**Results for films with (001) faces that contain oxygen: ionisation energy and band gap**

This table holds calculated ionisation energy and band gap for 6 films with (001) faces that contain oxygen, obtained with HSE06 in the unnamed code. The structures had been relaxed beforehand with PBE.

```
crystal        crystal structure    film  ionisation energy (eV)  band gap (eV)
CO2(001)                P4_12_12   7.1 Å                    10.6          7.556
Zr3HfO8(001)                Immm  10.4 Å                     8.0          4.196
Mg3Zn2O5(001)               Immm  15.1 Å                     6.5          2.743
In2WO6(001)             P4_2/mnm   9.6 Å                     5.8          2.833
RbBiO2(001)                 C2/c   7.6 Å                     5.0          3.085
Mg2ZnO3(001)                Immm   4.5 Å                     4.7          1.750
```

A higher ionisation energy tended to go with a larger band gap. This did not hold for Mg3Zn2O5(001) and RbBiO2(001). Mg3Zn2O5(001) had a higher ionisation energy (6.5 eV, against 5.0 eV for RbBiO2(001)), and yet its band gap was smaller: 2.743 eV against 3.085 eV.